# Data for crystals that contain indium: mean nearest-neighbour distance, effective electron mass and band gap

This table holds calculated mean nearest-neighbour distance, effective electron mass and band gap for 21 crystals that contain indium. I ran the calculations in VASP at the rev-vdW-DF2 level.

```
crystal               mean nearest-neighbour distance (Å)  electron mass (mₑ)  band gap (eV)
InB5N6 (Cm)                                         1.513                 0.6          2.309
GaInAsCl (R3m)                                      2.616                 0.5          0.904
InCl (I4/mmm)                                       2.890                 0.4          1.548
NaInBrCl (Amm2)                                     2.864                 0.4          1.910
KInBrCl (Amm2)                                      3.068                 0.4          1.621
InPb2PO6 (Pmm2)                                     1.919                 0.3          1.185
Mg2In2Te2S3 (P-3m1)                                 2.582                 0.3          0.971
In2GeBi2S7 (P-3m1)                                  2.684                 0.3          0.461
Mg2In2Te2Se3 (P-3m1)                                2.678                 0.3          1.076
AlInO3 (R3m)                                        1.948                 0.3          2.135
In2SeS (Cm)                                         2.615                 0.3          0.776
In4Se3S (P1)                                        2.645                 0.2          0.664
In2Te5 (Cmc2_1)                                     2.845                 0.2          0.623
GaIn3S4 (P3m1)                                      2.499                 0.1          0.650
YGa4InN6 (P3m1)                                     1.993                 0.1          0.707
GaInSeS (R3m)                                       2.518                 0.1          0.481
Ga3InSe3S (P3m1)                                    2.494                 0.1          0.464
GaIn3Se2S2 (R3m)                                    2.566                 0.1          0.318
GaIn3Se3S (Cm)                                      2.564                 0.1          0.333
In6TeSe2S3 (Cm)                                     2.609                 0.1          0.316
In4Se3S (Cm)                                        2.626                 0.1          0.298
```

The effective electron mass tends to grow with the band gap, with some exceptions. One deviation concerns AlInO3 and GaInAsCl: with 2.135 eV against 0.904 eV, AlInO3 has the larger band gap, yet its effective electron mass, 0.3 mₑ, is smaller than the 0.5 mₑ of GaInAsCl. Of the crystals listed, InB5N6 has the largest band gap (2.309 eV) and In4Se3S (Cm) the smallest band gap (0.298 eV). A mean band gap of 0.521 eV is found for the 11 crystals that contain sulfur, against 1.402 eV for the remaining ones.

These results say nothing about whether each crystal can be made. Some of the crystals have so far been described only on paper.